These are calculated values, not measured ones: mean nearest-neighbour distance, formation energy and effective electron mass for 8 crystals of two elements, computed with HSE06 using VASP 6.6.1. The mean atomic mass is given by the composition, so it does not come out of the calculations.

```
crystal  structure  mean nearest-neighbour distance (Å)  mean atomic mass (u)  formation energy (eV/atom)  electron mass (mₑ)
In3Os     P4_2/mnm                               2.6698                 133.7                     −0.1100                0.53
HfSe2       Pca2_1                               2.6334                 112.1                     −1.3381                0.85
HfS2        Pca2_1                               2.5159                  80.9                     −1.5905                0.79
In2S3           Cc                               2.4548                  65.2                     −0.6498                0.24
La2O3        P-3m1                               2.4291                  65.2                     −3.5899                1.00
ZnS         P6_3mc                               2.3478                  48.7                     −0.9423                0.20
GeSe2     P4_12_12                               2.3472                  76.9                     −0.2501                0.56
Si3N4       P6_3/m                               1.7290                  20.0                     −1.2471                0.48
```

There is a tendency for the mean nearest-neighbour distance to be larger where the mean atomic mass is higher. The trend breaks for GeSe2 and In2S3. Although GeSe2 has the higher mean atomic mass of the two (76.9 u and 65.2 u), its mean nearest-neighbour distance is smaller, at 2.3472 Å against 2.4548 Å. The extremes of the mean nearest-neighbour distance are In3Os at 2.6698 Å and Si3N4 at 1.7290 Å.